### Calculated minimum direct gap, ionisation energy and electron affinity for films that contain nitrogen

We calculated minimum direct gap, ionisation energy and electron affinity for 9 films that contain nitrogen with HSE06@PBE, running GPAW. The values follow. The structures used here had been relaxed with PBEsol.

```
crystal         crystal structure                     film  minimum direct gap (eV)  ionisation energy (eV)  electron affinity (eV)
CsCNO(001)                   Pnma                   11.2 Å                      5.7                    6.65                   0.961
Si2CN4(100)                  Aea2                    8.3 Å                      5.1                    7.39                   2.353
AlB3N4(11-20)                P3m1                    4.0 Å                      3.1                    6.13                   3.120
AlGaInN3(001)                P2_1                    4.9 Å                      2.4                    6.68                   4.259
Sn3N4(0001)                P6_3/m                    3.4 Å                      2.4                    6.92                   4.680
Al3Ga2P4N(010)                 Cm                    7.4 Å                      2.3                    6.05                   3.790
Ca3BN3(110)                P4/mmm                   10.0 Å                      1.7                    3.47                   1.739
Ga4InN5(10-10)                  –  14 Å, In at the surface                      1.6                    5.56                   3.983
InN(110)                        –  11 Å, In at the surface                      0.9                    5.93                   5.046
```

The ionisation energy is highest for Si2CN4(100) and lowest for Ca3BN3(110). Ionisation energy and minimum direct gap tend to rise together in this table. Sn3N4(0001) and CsCNO(001) go against this tendency. The ionisation energy of Sn3N4(0001) is 6.92 eV and that of CsCNO(001) is 6.65 eV, but the minimum direct gap of Sn3N4(0001), 2.4 eV, is smaller than that of CsCNO(001), 5.7 eV. The ionisation energy hardly separates CsCNO(001) (6.65 eV) from AlGaInN3(001) (6.68 eV). Their minimum direct gaps, 5.7 eV and 2.4 eV, are clearly apart.